This table contains calculated values of the mean nearest-neighbour distance and longitudinal speed of sound for 11 crystals that contain molybdenum. The calculations were made with SevenNet-0 in SevenNet. Unlike the other values, the mean atomic mass is obtained from the formula alone.

```
crystal     structure  mean nearest-neighbour distance (Å)  mean atomic mass (u)  longitudinal speed of sound (km/s)
MoTeO6           P4mm                                 1.87                    40                               7.546
Mo5B6            Cmmm                                 2.05                    50                               6.379
CrMoN2           P3m1                                 2.06                    44                               7.283
NbCrMoN3         Imm2                                 2.08                    47                               6.558
CrMoC2           R-3m                                 2.11                    43                               6.402
TiNi2MoSi2     Pmc2_1                                 2.38                    53                               6.140
Ti2CuMo9         C2/m                                 2.69                    85                               5.331
NbMo3             P-1                                 2.72                    95                               5.490
Ta2WMo           Immm                                 2.77                   160                               4.380
TaW2Mo        Heusler                                 2.78                   161                               4.387
TaNbMo4         F-43m                                 2.79                   110                               4.768
```

The highest longitudinal speed of sound in the table is found for MoTeO6 (7.546 km/s), the lowest for Ta2WMo (4.380 km/s). The longitudinal speed of sound mostly decreases as the mean atomic mass increases. An exception is CrMoN2: its mean atomic mass is higher than that of CrMoC2 (44 u against 43 u), yet its longitudinal speed of sound is higher (7.283 km/s against 6.402 km/s). For the 3 crystals that contain tantalum, the longitudinal speed of sound averages 4.512 km/s. The remaining crystals average 6.391 km/s.